We calculated the maximum atomic spin moment, degree of spin polarisation near the Fermi level and density of states near the Fermi level of 9 crystals of space group P4/mmm that contain germanium at the r2SCAN level with the unnamed plane-wave code. The values are listed in the table below. The mean atomic mass listed in the table is not a calculated quantity but follows directly from the chemical formula.

\begin{tabular}{lrrrr}
\hline
crystal & max. spin moment of an atom (μB) & degree of spin polarisation (\%) & mean atomic mass (u) & DOS within 0.2 eV of the Fermi level (states/eV per atom) \\
\hline
HfVGe2 & 1.39 & 52 & 93.67 & 0.5 \\
TaRu2Ge & 0.35 & 35 & 113.93 & 0.6 \\
VZn2Ge & 1.63 & 33 & 63.58 & 0.4 \\
Co5Si3Ge2 & 0.93 & 9 & 52.42 & 0.3 \\
VAl2Ge & 1.49 & 3 & 44.38 & 0.5 \\
CoNiGe2 & 1.00 & 5 & 65.72 & 0.4 \\
FeNi2Ge & 2.75 & 12 & 61.47 & 0.6 \\
VCd2Ge & 2.46 & 56 & 87.10 & 0.6 \\
ZrVGe2 & 1.40 & 48 & 71.86 & 0.4 \\
\hline
\end{tabular}

Across the table, the degree of spin polarisation near the Fermi level is highest for VCd2Ge (56 %) and lowest for VAl2Ge (3 %). Crystals with a higher degree of spin polarisation near the Fermi level generally also have a higher mean atomic mass, although the trend is not without exceptions. FeNi2Ge and CoNiGe2 provide a counterexample. The degree of spin polarisation near the Fermi level of FeNi2Ge is higher (12 % against 5 %), but the mean atomic mass of FeNi2Ge is lower (61.47 u against 65.72 u). The 5 crystals that contain vanadium have a mean degree of spin polarisation near the Fermi level of 38 %, compared with 15 % for the remainder.